Volume per atom, band gap and density for a set of crystals of space group P3m1

The table lists volume per atom, band gap and density for 8 crystals of space group P3m1. All values were calculated with r2SCAN+D3(BJ) in GPAW.

| crystal | volume per atom (Å³) | band gap (eV) | density (g/cm³) |
|---|---|---|---|
| CsMgBiH6 | 19.15 | 3.065 | 3.587 |
| Mo2TeS3 | 19.44 | 0.249 | 5.917 |
| W2TeSeS2 | 20.11 | 0.775 | 8.784 |
| Zn2HgS3 | 21.19 | 1.164 | 5.583 |
| TiMoTe2S2 | 22.08 | 0.000 | 5.805 |
| Ga3AlAs4 | 22.59 | 1.183 | 4.923 |
| Ca2BrCl3 | 28.62 | 5.505 | 2.576 |
| Bi5AsTe5Se4 | 30.89 | 0.251 | 7.431 |

The density and the band gap tend to move in opposite directions in this table. Compare W2TeSeS2 with TiMoTe2S2. The density is 8.784 g/cm³ for W2TeSeS2 and 5.805 g/cm³ for TiMoTe2S2. The band gap is 0.775 eV for W2TeSeS2 and 0.000 eV for TiMoTe2S2, so W2TeSeS2 has the larger band gap despite its higher density. Ca2BrCl3 has the largest band gap in the table, at 5.505 eV. TiMoTe2S2 has the smallest, at 0.000 eV.